For 13 crystals of space group Cm I have computed the mean nearest-neighbour distance, lattice parameter c and formation energy with rSCAN, using VASP. The results are collected in the table below.

| crystal | mean nearest-neighbour distance (Å) | c (Å) | formation energy (eV/atom) |
|---|---|---|---|
| AlBN2 | 1.66 | 4.96 | -1.19 |
| MgTaVO6 | 1.81 | 6.64 | -2.89 |
| Ta3SbN4O4 | 1.94 | 6.74 | -1.74 |
| Ta3NbN4O4 | 1.95 | 6.75 | -2.08 |
| Ta3BiN4O4 | 1.97 | 6.87 | -1.53 |
| WMoAs2P2 | 2.35 | 5.15 | -0.30 |
| Ga4As3P | 2.41 | 6.87 | -0.47 |
| Al4As3P | 2.41 | 6.88 | -0.67 |
| WMoSbAsP2 | 2.42 | 5.39 | -0.14 |
| WMoSb2P2 | 2.48 | 5.55 | -0.07 |
| In2AsP | 2.58 | 7.35 | -0.37 |
| ZrHfPb2Se6 | 2.59 | 5.25 | -1.02 |
| In4As3P | 2.60 | 7.41 | -0.38 |

The formation energy ranges from -2.89 eV/atom for MgTaVO6 to -0.07 eV/atom for WMoSb2P2. There is a tendency, though not a strict one, for the mean nearest-neighbour distance to increase with the formation energy. Consider WMoAs2P2 and ZrHfPb2Se6. The formation energy is -0.30 eV/atom for WMoAs2P2 and -1.02 eV/atom for ZrHfPb2Se6, so WMoAs2P2 has the higher formation energy. Its mean nearest-neighbour distance, however, is smaller: 2.35 Å, as against 2.59 Å. In the series Al4As3P -0.67 eV/atom, Ga4As3P -0.47 eV/atom, In4As3P -0.38 eV/atom, where only one element changes, passing down a group of the periodic table, the formation energy rises at each step. Averaged over the 4 crystals that contain tantalum, the formation energy is -2.06 eV/atom. For the remaining crystals the mean is -0.51 eV/atom.

These results do not tell us which of the crystals can be made in practice. Several of them exist only as calculated structures.